### Films with (10-10) faces: calculated electron affinity, minimum direct gap and ionisation energy

The table below collects the calculated electron affinity, minimum direct gap and ionisation energy of 7 films with (10-10) faces, obtained with PBE0@PBE in GPAW 26.7.0. Prior to the calculations, PBE was used to relax the crystal structures.

| crystal | crystal structure | film | electron affinity (eV) | minimum direct gap (eV) | ionisation energy (eV) |
|---|---|---|---|---|---|
| Ca2PbF6(10-10) | P-3m1 | 13.9 Å | 1.34 | 7.032 | 8.221 |
| SiC(10-10) | P6_3mc | 10.7 Å, H-capped | 1.73 | 4.218 | 5.951 |
| Al5GaN6(10-10) | P31m | 4.7 Å | 2.82 | 3.837 | 6.659 |
| AlP(10-10) | wurtzite | 6.7 Å | 3.32 | 3.602 | 6.598 |
| Zn3Se2O(10-10) | – | 10 Å, O at the surface | 3.96 | 2.635 | 6.598 |
| CdTe(10-10) | wurtzite | 12.1 Å | 3.62 | 2.521 | 6.137 |
| Al4InN5(10-10) | – | 14 Å, In at the surface | 3.51 | 2.429 | 5.937 |

In general, a larger minimum direct gap goes with a smaller electron affinity, though not in every case. One exception is Zn3Se2O(10-10): its minimum direct gap is larger than that of Al4InN5(10-10) (2.635 eV against 2.429 eV), yet its electron affinity, 3.96 eV, is larger than that of Al4InN5(10-10), 3.51 eV. At the top of the range in electron affinity stands Zn3Se2O(10-10) with 3.96 eV, while Ca2PbF6(10-10), with 1.34 eV, sits at the bottom.